The values in the following table are effective hole mass and maximum zone-centre phonon frequency without LO shift for 12 crystals of space group P2_1/c, all computed with PBEsol in VASP 6.6.1.

| crystal | hole mass (mₑ) | max. phonon at Γ, no LO shift (cm⁻¹) |
|---|---|---|
| KAgO2 | 1.465 | 546.3 |
| SnSiO4 | 1.411 | 819.4 |
| TiGeO4 | 1.689 | 794.8 |
| TiSiO4 | 1.692 | 846.1 |
| RbInBr4 | 2.549 | 221.4 |
| ZrS2 | 0.434 | 395.2 |
| CaMgO4 | 1.931 | 896.5 |
| BaZrAl2O6 | 1.410 | 961.4 |
| NbAlO4 | 1.581 | 730.0 |
| SiGeO4 | 1.249 | 777.3 |
| BaSnO2 | 0.767 | 580.6 |
| GeSnO4 | 1.438 | 700.4 |

Effective hole mass and maximum zone-centre phonon frequency without LO shift do not appear to be connected in any clear way here.